Each of the 18 films that contain selenium in the table has its electron affinity and band gap from a calculation with LDA, run in CP2K. Before these calculations, all structures were relaxed with a different method, r2SCAN.

```json
[
  {"crystal": "CaSe(001)", "crystal structure": "rock salt", "film": "8.8 Å", "electron affinity (eV)": 2.893, "band gap (eV)": 2.17},
  {"crystal": "MgZn2Se3(11-20)", "crystal structure": "P3m1", "film": "8.1 Å", "electron affinity (eV)": 3.893, "band gap (eV)": 2.01},
  {"crystal": "BiSeI(010)", "crystal structure": "Pnma", "film": "4.2 Å", "electron affinity (eV)": 4.292, "band gap (eV)": 1.87},
  {"crystal": "LaSeF(11-20)", "crystal structure": "P6_3/mmc", "film": "6.3 Å", "electron affinity (eV)": 3.034, "band gap (eV)": 1.82},
  {"crystal": "Zn2CdSeS2(100)", "crystal structure": "I-4m2", "film": "5.9 Å", "electron affinity (eV)": 4.077, "band gap (eV)": 1.73},
  {"crystal": "Zn2CdSe3(11-20)", "crystal structure": "P3m1", "film": "6.1 Å", "electron affinity (eV)": 4.104, "band gap (eV)": 1.67},
  {"crystal": "CdPbTeSe(11-20)", "crystal structure": "R3m", "film": "6.4 Å", "electron affinity (eV)": 3.604, "band gap (eV)": 1.54},
  {"crystal": "Pb5Se2S3(11-20)", "crystal structure": "R-3m", "film": "4.2 Å", "electron affinity (eV)": 3.525, "band gap (eV)": 1.47},
  {"crystal": "Cd3Te2Se(010)", "crystal structure": "Imm2", "film": "6.7 Å", "electron affinity (eV)": 4.135, "band gap (eV)": 1.46},
  {"crystal": "Cs2Se(001)", "crystal structure": "Pnma", "film": "10.7 Å", "electron affinity (eV)": 1.516, "band gap (eV)": 1.38},
  {"crystal": "CdPbSeS(11-20)", "crystal structure": "R3m", "film": "8.1 Å", "electron affinity (eV)": 3.668, "band gap (eV)": 1.37},
  {"crystal": "GaIn3Te2Se2(100)", "crystal structure": "C2", "film": "4.1 Å", "electron affinity (eV)": 4.127, "band gap (eV)": 1.30},
  {"crystal": "Cd3SeS2(11-20)", "crystal structure": "P-3m1", "film": "3.9 Å", "electron affinity (eV)": 4.543, "band gap (eV)": 0.94},
  {"crystal": "CdHg2Te2Se(11-20)", "crystal structure": "P3m1", "film": "9.2 Å", "electron affinity (eV)": 4.410, "band gap (eV)": 0.89},
  {"crystal": "SnSeS(110)", "crystal structure": "Imma", "film": "5.3 Å", "electron affinity (eV)": 4.974, "band gap (eV)": 0.77},
  {"crystal": "TlAgSe(010)", "crystal structure": "Pnma", "film": "6.9 Å", "electron affinity (eV)": 4.184, "band gap (eV)": 0.74},
  {"crystal": "Hg5TeSe4(100)", "crystal structure": "I-4m2", "film": "6.6 Å", "electron affinity (eV)": 4.698, "band gap (eV)": 0.56},
  {"crystal": "MgCdSe2(11-20)", "crystal structure": "R-3m", "film": "7.9 Å", "electron affinity (eV)": 4.832, "band gap (eV)": 0.39}
]
```

There is a tendency for the electron affinity to be smaller in crystals whose band gap is larger. Compare BiSeI(010) with Cs2Se(001): a larger band gap for BiSeI(010) (1.87 eV against 1.38 eV) comes with a larger electron affinity (4.292 eV against 1.516 eV). Nearly the same band gap does not mean the same electron affinity, as Cs2Se(001) (1.38 eV, 1.516 eV) and CdPbSeS(11-20) (1.37 eV, 3.668 eV) show.